A table of band gaps for crystals of space group P3m1

Using HSE06 as implemented in VASP 6.6.1, we computed the band gaps of 10 crystals of space group P3m1, and the table shows them side by side. All geometries had first been relaxed with r2SCAN, a different method from the one used here. The mean atomic mass column is read off the formula, not computed in the runs.

| crystal | mean atomic mass (u) | band gap (eV) |
|---|---|---|
| Al2GaP3 | 36 | 2.255 |
| AlGa3P4 | 45 | 2.203 |
| Ga2BP3 | 41 | 1.609 |
| Ca2Mg4Bi3Sb | 93 | 1.245 |
| ZnCd3Te2Se2 | 102 | 1.136 |
| AlIn5As2P4 | 73 | 0.859 |
| MgPb2Se2S | 105 | 0.811 |
| Al3Ga3Sb5As | 81 | 0.683 |
| MgHg2Se2S | 103 | 0.000 |
| In2SbN | 91 | 0.000 |

Sorting the table by mean atomic mass reveals a broad trend: crystals with a higher mean atomic mass mostly have a smaller band gap. ZnCd3Te2Se2 and Al3Ga3Sb5As do not fit the pattern. The mean atomic mass of ZnCd3Te2Se2, 102 u, is higher than that of Al3Ga3Sb5As, 81 u, but its band gap is larger: 1.136 eV versus 0.683 eV. MgPb2Se2S and In2SbN likewise do not follow the rule. The mean atomic mass of MgPb2Se2S is 105 u and thus higher than that of In2SbN at 91 u, whereas the band gap of MgPb2Se2S, 0.811 eV, is larger than that of In2SbN, 0.000 eV. With mean atomic masses of 102 u and 103 u, ZnCd3Te2Se2 and MgHg2Se2S are almost level in mean atomic mass, but not in band gap, where they reach 1.136 eV and 0.000 eV. The 4 crystals that contain phosphorus have a mean band gap of 1.732 eV, against 0.646 eV for the rest.